## Band gap, effective electron mass and mean nearest-neighbour distance across crystals of three elements

For 9 crystals of three elements, the band gap, effective electron mass and mean nearest-neighbour distance given below were calculated at the PBEsol level using Quantum ESPRESSO.

```
crystal,structure,band gap (eV),electron mass (mₑ),mean nearest-neighbour distance (Å)
CuBS2,I-42d,1.62,0.44,2.013
CaPb2O5,C2/c,0.45,0.21,2.109
CaZnS2,Pmmn,2.14,0.48,2.553
Si2SnC3,I-4m2,1.04,0.29,1.947
K4ClF3,Pm-3m,5.51,0.52,2.816
K2SiO3,Cmc2_1,3.91,0.48,1.966
Zn5Cd2S7,R3m,1.39,0.16,2.342
Ga3AlAs4,R3m,0.63,0.04,2.451
InBiO3,C2/m,1.59,0.29,2.170
```

Of all entries, the band gap is largest for K4ClF3, at 5.51 eV, and smallest for CaPb2O5, at 0.45 eV. Crystals with a larger effective electron mass tend to have a larger band gap as well. The tendency does not hold for CaPb2O5 compared with Zn5Cd2S7. Although the effective electron mass of CaPb2O5 is larger, 0.21 mₑ as opposed to 0.16 mₑ, its band gap of 0.45 eV is smaller than the 1.39 eV of Zn5Cd2S7.